Films that contain lanthanum: mean nearest-neighbour distance, density of states near the Fermi level and work function

The following table gives the mean nearest-neighbour distance, density of states near the Fermi level and work function of 12 films that contain lanthanum. The values are results of PBEsol calculations carried out in the unnamed plane-wave code.

| crystal | crystal structure | film | mean nearest-neighbour distance (Å) | DOS within 0.2 eV of the Fermi level (states/eV per atom) | work function (eV) |
|---|---|---|---|---|---|
| AcLaY2(111) | – | 9 Å, Y at the surface | 3.546 | 2.142 | 3.255 |
| La3Sc(100) | Imm2 | 5.4 Å | 3.305 | 1.885 | 2.873 |
| La2GaIn(110) | P4/mmm | 10.7 Å | 3.221 | 0.883 | 2.917 |
| La2Al2I(11-20) | P6_3/mmc | 6.5 Å | 2.954 | 0.911 | 3.370 |
| LaSe(110) | – | 8 Å, La at the surface | 2.948 | 0.637 | 2.557 |
| LaTiGe2(001) | Cmcm | 8.3 Å | 2.692 | 1.103 | 3.455 |
| LaInO(100) | P4/nmm | 10.1 Å | 2.500 | 0.250 | 2.353 |
| LaFeSi(100) | P4/nmm | 4.0 Å | 2.379 | 0.448 | 2.946 |
| LaNi2P2(100) | I4/mmm | 4.0 Å | 2.322 | 0.587 | 3.535 |
| La2Co2Se2O3(100) | I4/mmm | 6.0 Å | 2.187 | 0.475 | 3.353 |
| La2CoCuO6(11-20) | R-3 | 8.2 Å | 1.959 | 0.556 | 5.335 |
| LaC2(001) | – | 13 Å, C at the surface | 1.709 | 0.330 | 4.109 |

On the whole, the density of states near the Fermi level is higher where the mean nearest-neighbour distance is larger. LaInO(100) and La2CoCuO6(11-20) do not fit the pattern. With 2.500 Å, LaInO(100) has a larger mean nearest-neighbour distance than La2CoCuO6(11-20) with 1.959 Å, yet the density of states near the Fermi level of LaInO(100) (0.250 states/eV per atom) is lower than that of La2CoCuO6(11-20) (0.556 states/eV per atom). The mean nearest-neighbour distance ranges from 1.709 Å for LaC2(001) to 3.546 Å for AcLaY2(111).